## Calculated band gaps for crystals of space group I4/mmm that contain oxygen

We calculated the band gaps of 11 crystals of space group I4/mmm that contain oxygen with WC, using SIESTA. The table collects the results. Before these calculations, the structures had been relaxed with PBEsol. The column with the mean atomic mass needs no calculation. The formula fixes it. Band gaps calculated with WC are usually smaller than measured ones.

| crystal | band gap (eV) | mean atomic mass (u) |
|---|---|---|
| Sr2VO4 | 0.000 | 41.45 |
| Al2SeO2 | 0.000 | 32.99 |
| Hf2TiC2O | 0.000 | 74.14 |
| Sr2MoO4 | 0.000 | 47.88 |
| Sr2MnO4 | 0.000 | 42.02 |
| Sc2SeO2 | 1.196 | 40.18 |
| Ca4As2O | 1.214 | 46.59 |
| Sr2TiO4 | 1.942 | 41.01 |
| Na2La2Ti3O10 | 2.090 | 36.91 |
| BaSrZrSnO6 | 2.338 | 53.09 |
| Sr2ScNbO6 | 2.646 | 40.91 |

The band gap and the mean atomic mass vary here without any clear connection.